We calculated distance to the site's neighbours and change in volume per atom for 16 point defects in crystals that contain cadmium with PBEsol in VASP, and the results are collected in the table below.

```json
[
  {"crystal": "ZnCd2Hg2Te5", "crystal structure": "R3m", "defect": "Bi-doped, cell of 30 atoms", "mean distance to neighbours (Å)": 3.03, "change in volume (%)": 2.52},
  {"crystal": "ZnCdO2", "crystal structure": "P3m1", "defect": "N-doped, cell of 32 atoms", "mean distance to neighbours (Å)": 1.97, "change in volume (%)": -0.21},
  {"crystal": "CdH2O2", "crystal structure": "Cm", "defect": "Mg-doped, cell of 30 atoms", "mean distance to neighbours (Å)": 2.13, "change in volume (%)": -3.79},
  {"crystal": "KCd4P3", "crystal structure": "R-3m", "defect": "25% Ag, −3% biaxial strain in the (0001) plane", "mean distance to neighbours (Å)": 2.44, "change in volume (%)": 0.64},
  {"crystal": "CdHg5SeS5", "crystal structure": "P3m1", "defect": "20% Bi", "mean distance to neighbours (Å)": 2.89, "change in volume (%)": 5.75},
  {"crystal": "CaCdPb", "crystal structure": "P-62m", "defect": "16.7% Sc", "mean distance to neighbours (Å)": 3.56, "change in volume (%)": -1.72},
  {"crystal": "MgCd4Ag5", "crystal structure": "P4/mmm", "defect": "10% Pd", "mean distance to neighbours (Å)": 3.02, "change in volume (%)": -0.96},
  {"crystal": "Cd3Hg3Se4S2", "crystal structure": "P3m1", "defect": "P-doped, cell of 36 atoms", "mean distance to neighbours (Å)": 2.47, "change in volume (%)": -0.95},
  {"crystal": "Mg3Cd3Te5Se", "crystal structure": "P3m1", "defect": "Ga-doped, cell of 36 atoms", "mean distance to neighbours (Å)": 2.76, "change in volume (%)": 0.04},
  {"crystal": "Mg2CdSe2S", "crystal structure": "Cmc2_1", "defect": "8.33% As", "mean distance to neighbours (Å)": 2.61, "change in volume (%)": 0.16},
  {"crystal": "CdCuSe2", "crystal structure": "R3m", "defect": "25% Cl", "mean distance to neighbours (Å)": 2.63, "change in volume (%)": 3.87},
  {"crystal": "CdSe2", "crystal structure": "Pa-3", "defect": "P-doped, cell of 24 atoms", "mean distance to neighbours (Å)": 2.27, "change in volume (%)": -1.14},
  {"crystal": "CdPb4Se5", "crystal structure": "I4/mmm", "defect": "25% Al", "mean distance to neighbours (Å)": 2.84, "change in volume (%)": -6.28},
  {"crystal": "Cd4Te3Se", "crystal structure": "P-43m", "defect": "Bi-doped, cell of 32 atoms", "mean distance to neighbours (Å)": 2.82, "change in volume (%)": 1.41},
  {"crystal": "ZrCdN2", "crystal structure": "R-3m", "defect": "C-doped, cell of 28 atoms", "mean distance to neighbours (Å)": 2.32, "change in volume (%)": 0.48},
  {"crystal": "In2CdSnAs4", "crystal structure": "I-42m", "defect": "Bi-doped, cell of 32 atoms", "mean distance to neighbours (Å)": 2.77, "change in volume (%)": 1.23}
]
```

Knowing the distance to the site's neighbours of a crystal here tells you little about its change in volume per atom. For change in volume per atom, the mean is 2.44 % across the 3 crystals that contain mercury and -0.48 % across the others.